**Shear modulus, maximum zone-centre phonon frequency without LO shift and elastic constant C11: calculated values for crystals of space group R-3m that contain oxygen**

The table lists the shear modulus, maximum zone-centre phonon frequency without LO shift and elastic constant C11 of 14 crystals of space group R-3m that contain oxygen, calculated with MACE-MPA-0 in MACE.

```
crystal      shear modulus (GPa)  max. phonon at Γ, no LO shift (cm⁻¹)  C11 (GPa)
LiAg7O4                        5                                   682      72.39
CsPd2O3                       19                                   458      92.61
ScIn3Cd2O8                    45                                   574     201.39
Li3NbGa3O8                    45                                   599     241.60
Li2Mn3CdO8                    46                                   605     226.18
ScSiO                         46                                   358     128.61
Nb2BO                         82                                   507     349.67
Hf5CO4                        87                                   501     390.71
HfTaO4                        89                                   529     388.90
Zr2HfNb2O10                   90                                   543     377.39
Mg4MnO5                       92                                   554     291.59
HfNbO4                        94                                   532     404.54
ErNbO2                       108                                   369     384.45
ScAl2CNO                     118                                   680     369.00
```

No crystal in the table exceeds the elastic constant C11 of HfNbO4, which is 404.54 GPa, and none falls below that of LiAg7O4, which is 72.39 GPa. As a rule, a higher elastic constant C11 goes with a higher shear modulus, though not in every case. Compare Hf5CO4 (elastic constant C11 390.71 GPa, shear modulus 87 GPa) with ScAl2CNO (elastic constant C11 369.00 GPa, shear modulus 118 GPa). The elastic constant C11 is higher for Hf5CO4, but the shear modulus is lower, contrary to the tendency. The tendency is also broken by Li3NbGa3O8 and ScSiO. Although the elastic constant C11 of Li3NbGa3O8 is higher, at 241.60 GPa against 128.61 GPa, its shear modulus of 45 GPa is lower than the 46 GPa of ScSiO. The mean elastic constant C11 is 390.38 GPa for the 4 crystals that contain hafnium and 235.75 GPa for all others.